Results for crystals that contain ruthenium: Fermi velocities

Calculations with PBE in Quantum ESPRESSO provided the Fermi velocities of the 14 crystals that contain ruthenium collected in the following table. Prior to these calculations, the structures were relaxed with PBEsol. The mean atomic mass given in the table is not a result of the calculations. It follows directly from the chemical formula.

| crystal | structure | mean Fermi velocity (×10⁵ m/s) | mean atomic mass (u) |
|---|---|---|---|
| IrRu | R-3m | 7.17 | 146.6 |
| RhRu | R-3m | 6.24 | 102.0 |
| IrRu3 | P-6m2 | 6.16 | 123.9 |
| CoIrRuW | Pmmm | 4.75 | 134.0 |
| TaCoRuMo | Pmmm | 4.51 | 109.2 |
| AgRu | Cmmm | 4.37 | 104.5 |
| CoRu | R-3m | 4.19 | 80.0 |
| NbAl2Ru | I-4m2 | 3.73 | 62.0 |
| CoNiRu2 | P-6m2 | 3.56 | 79.9 |
| TiNbRu2 | Heusler | 3.43 | 85.7 |
| Nb2CuRu | P4/mmm | 3.32 | 87.6 |
| NiCuRu | P3m1 | 3.10 | 74.4 |
| TaRuCN | P3m1 | 3.07 | 77.0 |
| NiCuIrRu | F-43m | 1.98 | 103.9 |

Among the crystals in the table, IrRu has the highest Fermi velocity, at 7.17 ×10⁵ m/s, and NiCuIrRu has the lowest Fermi velocity, at 1.98 ×10⁵ m/s. The Fermi velocity and the mean atomic mass vary largely in the same direction: a higher Fermi velocity usually coincides with a higher mean atomic mass. NbAl2Ru and NiCuIrRu do not follow the tendency. The Fermi velocity is 3.73 ×10⁵ m/s for NbAl2Ru and 1.98 ×10⁵ m/s for NiCuIrRu, so higher for NbAl2Ru, while the mean atomic mass of NbAl2Ru (62.0 u) is lower than that of NiCuIrRu (103.9 u). In the comparison of RhRu with TaCoRuMo, the expected relation is again not observed: RhRu shows the higher Fermi velocity (6.24 ×10⁵ m/s versus 4.51 ×10⁵ m/s), and yet its mean atomic mass of 102.0 u is lower than the value of 109.2 u for TaCoRuMo.